**Crystals that contain lead and their calculated band gaps**

For 11 crystals that contain lead, the table gives the band gaps. These are calculated values, obtained with LDA (VWN) in FLEUR. The crystal structures used here had been relaxed beforehand with PBEsol. Unlike the other columns, the mean atomic mass needs no calculation of this kind, since the formula alone fixes it.

| crystal | structure | mean atomic mass (u) | band gap (eV) |
|---|---|---|---|
| Si3PbC4 | Pmm2 | 42 | 0.856 |
| PbTiO3 | R3m | 61 | 2.127 |
| Ba2ZrPbO6 | P4/mmm | 67 | 0.550 |
| CdSnPbCl6 | P312 | 72 | 1.588 |
| Sr3PbS4 | Pm-3m | 75 | 1.337 |
| ZrHfPb2O6 | P4/mmm | 78 | 2.344 |
| ZnPbSeS | R3m | 96 | 0.000 |
| Sc2Pd2Pb | P4/mbm | 102 | 0.000 |
| Ge2SnPb | P-4m2 | 118 | 0.000 |
| Pb2TeSe | R-3m | 155 | 0.397 |
| SnPb | R-3m | 163 | 0.000 |

Averaged over the 3 crystals that contain oxygen, the band gap is 1.674 eV, compared with 0.522 eV for the remaining crystals. The mean atomic mass and the band gap tend to move in opposite directions: crystals with a higher mean atomic mass usually have a smaller band gap. ZrHfPb2O6 and Si3PbC4 go against this. Although ZrHfPb2O6 has the higher mean atomic mass of the two (78 u and 42 u), its band gap of 2.344 eV is larger than the 0.856 eV of Si3PbC4.

It should be remembered that not all of these crystals are known to be makeable. Calculations of this kind cannot settle that, and some exist only on paper.